## Maximum atomic spin moment and gap between filled and empty levels of point defects in crystals that contain sulfur

For 6 point defects in crystals that contain sulfur, the maximum atomic spin moment and gap between filled and empty levels were calculated with TASK in GPAW 26.7.0, and the results are collected in the table. Before these calculations, the structures were relaxed with a different method, r2SCAN.

```
crystal      crystal structure                      defect  max. spin moment of an atom (μB)  gap between filled and empty levels (eV)
SiS2                     I-42d  Cu-doped, cell of 24 atoms                             0.183                                     0.000
Zn5Cd2Se2S5                R3m  Sb-doped, cell of 42 atoms                             0.256                                     0.000
ZrP2S6                  P4_2/m  Pb-doped, cell of 36 atoms                             0.272                                     0.782
ZnS                     P6_3mc  Ti-doped, cell of 36 atoms                             1.409                                     1.210
CdS                   wurtzite                      25% Ti                             1.454                                     0.272
Cu2ZnSnS4                  I-4  Mo-doped, cell of 40 atoms                             1.729                                     0.996
```

The largest maximum atomic spin moment in the table belongs to Mo-doped Cu2ZnSnS4 (1.729 μB), the smallest to Cu-doped SiS2 (0.183 μB). There is a tendency for a larger maximum atomic spin moment to go with a larger gap between filled and empty levels. CdS with 25% Ti and Pb-doped ZrP2S6 go against this tendency. The maximum atomic spin moment of CdS with 25% Ti is larger (1.454 μB against 0.272 μB), while its gap between filled and empty levels is smaller: 0.272 eV against 0.782 eV.